The table lists the band gap and volume per atom of 10 crystals that contain gallium, calculated with r2SCAN in VASP.

| crystal | structure | band gap (eV) | volume per atom (Å³) |
|---|---|---|---|
| Sc2GaC2 | I4/mmm | 0.000 | 13.8 |
| GaInBiAs | Pmm2 | 0.000 | 30.1 |
| Mg10GaTl | C2 | 0.000 | 21.8 |
| GaInAs2 | Fd-3m | 0.000 | 20.9 |
| AlGa2SbP4 | Amm2 | 0.000 | 21.4 |
| Ga2B2SbAsN2 | Pm | 0.000 | 13.7 |
| GaSbP2 | P-4m2 | 0.000 | 24.8 |
| AlGaIn3As5 | R3m | 0.323 | 26.2 |
| AlGaIn2P4 | P-42m | 1.583 | 22.9 |
| Al5GaN6 | Amm2 | 3.425 | 9.9 |

The largest volume per atom belongs to GaInBiAs and the smallest volume per atom to Al5GaN6. There is no clear relation between volume per atom and band gap in this table. The 4 crystals that contain indium have a mean volume per atom of 25.0 Å³. For the others, the mean is 17.6 Å³.